The table lists the maximum atomic spin moment and volume per atom of 8 crystals with the cubic perovskite structure that contain fluorine, calculated with PBEsol in Quantum ESPRESSO 7.5.

```json
[
  {"crystal": "LiMnF3", "max. spin moment of an atom (μB)": 4.030, "volume per atom (Å³)": 13.669},
  {"crystal": "KMnF3", "max. spin moment of an atom (μB)": 4.070, "volume per atom (Å³)": 14.401},
  {"crystal": "NaMnF3", "max. spin moment of an atom (μB)": 4.046, "volume per atom (Å³)": 13.889},
  {"crystal": "RbNiF3", "max. spin moment of an atom (μB)": 1.499, "volume per atom (Å³)": 13.145},
  {"crystal": "KNiF3", "max. spin moment of an atom (μB)": 1.477, "volume per atom (Å³)": 12.549},
  {"crystal": "RbMnF3", "max. spin moment of an atom (μB)": 4.102, "volume per atom (Å³)": 14.889},
  {"crystal": "RbVF3", "max. spin moment of an atom (μB)": 2.159, "volume per atom (Å³)": 14.144},
  {"crystal": "CsMnF3", "max. spin moment of an atom (μB)": 4.211, "volume per atom (Å³)": 15.864}
]
```

The volume per atom spans from 12.549 Å³ for KNiF3 to 15.864 Å³ for CsMnF3. The maximum atomic spin moment mostly increases together with the volume per atom. RbVF3 departs from this trend. Its volume per atom is larger than that of LiMnF3 (14.144 Å³ against 13.669 Å³), yet its maximum atomic spin moment is smaller (2.159 μB against 4.030 μB). Crystals that contain manganese, 5 in number, have a mean volume per atom of 14.542 Å³, whereas the others have one of 13.279 Å³. Along the series LiMnF3 13.669 Å³, NaMnF3 13.889 Å³, KMnF3 14.401 Å³, RbMnF3 14.889 Å³, CsMnF3 15.864 Å³, each step down the group raises the volume per atom.